Using the unnamed code and HSE06, we determined the density of states near the Fermi level, volume per atom and density of 12 crystals that contain copper. The table summarizes these results.

```json
[
  {"crystal": "Al2CuPt3", "structure": "P4/mmm", "DOS within 0.2 eV of the Fermi level (states/eV per atom)": 0.22, "volume per atom (Å³)": 14.00, "density (g/cm³)": 13.89},
  {"crystal": "Cu3Pt", "structure": "I4/mmm", "DOS within 0.2 eV of the Fermi level (states/eV per atom)": 0.24, "volume per atom (Å³)": 12.85, "density (g/cm³)": 12.46},
  {"crystal": "CuPd2", "structure": "I4/mmm", "DOS within 0.2 eV of the Fermi level (states/eV per atom)": 0.42, "volume per atom (Å³)": 14.00, "density (g/cm³)": 10.93},
  {"crystal": "Cu3Ag", "structure": "I4/mmm", "DOS within 0.2 eV of the Fermi level (states/eV per atom)": 0.23, "volume per atom (Å³)": 13.49, "density (g/cm³)": 9.18},
  {"crystal": "InCu6Sn", "structure": "P-6m2", "DOS within 0.2 eV of the Fermi level (states/eV per atom)": 0.24, "volume per atom (Å³)": 14.35, "density (g/cm³)": 8.89},
  {"crystal": "InCu5", "structure": "R32", "DOS within 0.2 eV of the Fermi level (states/eV per atom)": 0.23, "volume per atom (Å³)": 13.56, "density (g/cm³)": 8.83},
  {"crystal": "Cu3Ge", "structure": "P6_3/mmc", "DOS within 0.2 eV of the Fermi level (states/eV per atom)": 0.22, "volume per atom (Å³)": 12.76, "density (g/cm³)": 8.56},
  {"crystal": "InCu4Sn2Sb", "structure": "I4/mmm", "DOS within 0.2 eV of the Fermi level (states/eV per atom)": 0.44, "volume per atom (Å³)": 20.00, "density (g/cm³)": 7.56},
  {"crystal": "ScInCu2", "structure": "Heusler", "DOS within 0.2 eV of the Fermi level (states/eV per atom)": 0.28, "volume per atom (Å³)": 16.44, "density (g/cm³)": 7.24},
  {"crystal": "Ti2Cu", "structure": "I4/mmm", "DOS within 0.2 eV of the Fermi level (states/eV per atom)": 0.32, "volume per atom (Å³)": 15.30, "density (g/cm³)": 5.76},
  {"crystal": "Al2Cu", "structure": "P2_1/m", "DOS within 0.2 eV of the Fermi level (states/eV per atom)": 0.24, "volume per atom (Å³)": 14.62, "density (g/cm³)": 4.45},
  {"crystal": "Al7Cu", "structure": "Cmmm", "DOS within 0.2 eV of the Fermi level (states/eV per atom)": 0.29, "volume per atom (Å³)": 15.71, "density (g/cm³)": 3.34}
]
```

The data showed a general tendency for the density of states near the Fermi level to be higher where the volume per atom was larger. One deviation concerned Al2CuPt3 and Cu3Pt. Although Al2CuPt3 had the larger volume per atom, with 14.00 Å³ against 12.85 Å³, its density of states near the Fermi level (0.22 states/eV per atom) was lower than that of Cu3Pt (0.24 states/eV per atom). ScInCu2 and CuPd2 formed a further exception: the volume per atom of ScInCu2 was larger (16.44 Å³ against 14.00 Å³), whereas its density of states near the Fermi level was lower (0.28 states/eV per atom against 0.42 states/eV per atom). The largest volume per atom in the table was found for InCu4Sn2Sb, at 20.00 Å³, and the smallest for Cu3Ge, at 12.76 Å³. The 4 crystals that contain indium had a mean volume per atom of 16.09 Å³, compared with 14.09 Å³ for the others.